Crystals of space group R3m: shear modulus, elastic constant C33 and longitudinal speed of sound

This table holds shear modulus, elastic constant C33 and longitudinal speed of sound for 10 crystals of space group R3m. The values come from MACE-MPA-0 calculations run in MACE 0.3.16.

| crystal | shear modulus (GPa) | C33 (GPa) | longitudinal speed of sound (km/s) |
|---|---|---|---|
| Mg4CdTe5 | 12 | 56 | 3.503 |
| Li2Ga2CdSn | 17 | 62 | 3.436 |
| MgPbTeSe | 21 | 63 | 3.309 |
| MgMnSe2 | 15 | 67 | 4.194 |
| Ge9Sn | 35 | 131 | 4.695 |
| Zn3Cu2O5 | 26 | 185 | 5.407 |
| GaBAsP | 48 | 204 | 5.838 |
| CdAl2O4 | 44 | 279 | 6.402 |
| Zr2Hf3CN4 | 150 | 431 | 6.534 |
| Zr2Ti2MoC5 | 164 | 465 | 8.684 |

Crystals with a higher elastic constant C33 mostly have a higher shear modulus as well. Compare MgMnSe2 with Li2Ga2CdSn. With 67 GPa, MgMnSe2 has a higher elastic constant C33 than Li2Ga2CdSn (62 GPa), and still its shear modulus of 15 GPa is lower than that of Li2Ga2CdSn, which is 17 GPa. No crystal here exceeds the shear modulus of Zr2Ti2MoC5, which is 164 GPa, and none falls below that of Mg4CdTe5, which is 12 GPa.